Calculated band gap and effective electron mass (method vdW-DF, code SIESTA) are tabulated for 6 crystals that contain aluminium. Structure relaxation was done separately, with PBE, before these calculations. The mean atomic mass follows directly from the composition and is not a calculated quantity.

| crystal | band gap (eV) | electron mass (mₑ) | mean atomic mass (u) |
|---|---|---|---|
| AlGa4As5 (Cm) | 0.51 | 0.032 | 68.0 |
| Sc2AlIn3N6 (P2/m) | 0.81 | 0.124 | 45.4 |
| AlInCdO4 (Imma) | 1.58 | 0.224 | 45.5 |
| YSc2AlN4 (I4/mmm) | 0.50 | 0.285 | 32.7 |
| Al3InO6 (Cm) | 2.68 | 0.364 | 29.2 |
| YAl3O6 (C2/m) | 4.70 | 0.408 | 26.6 |

YAl3O6 has the largest band gap in the table (4.70 eV), and YSc2AlN4 has the smallest band gap (0.50 eV). Across the table, effective electron mass and band gap largely rise together. Compare YSc2AlN4 and Sc2AlIn3N6: effective electron mass 0.285 mₑ and 0.124 mₑ, band gap 0.50 eV and 0.81 eV. Despite the larger effective electron mass, YSc2AlN4 has the smaller band gap. Crystals that contain oxygen, 3 in total, average 2.99 eV in band gap. The remaining crystals average 0.61 eV.